Crystals of space group P-6m2 and their band gap and volume per atom

The table below lists the band gap and volume per atom of 7 crystals of space group P-6m2, calculated with optB88-vdW in SIESTA 5.4.2.

| crystal | band gap (eV) | volume per atom (Å³) |
|---|---|---|
| WMoO4 | 0.43 | 11.46 |
| ZrNbN2 | 0.00 | 11.48 |
| GeSiC2 | 1.36 | 15.61 |
| WMoS4 | 0.89 | 18.44 |
| InAg9Bi2 | 0.00 | 21.06 |
| WMoSe4 | 0.91 | 21.38 |
| LaAlSi | 0.00 | 23.33 |

A series in which one element moves down its group shows the band gap increasing at every step: WMoO4 0.43 eV, WMoS4 0.89 eV, WMoSe4 0.91 eV. Compare the band gap and volume per atom columns: no clear pattern links them.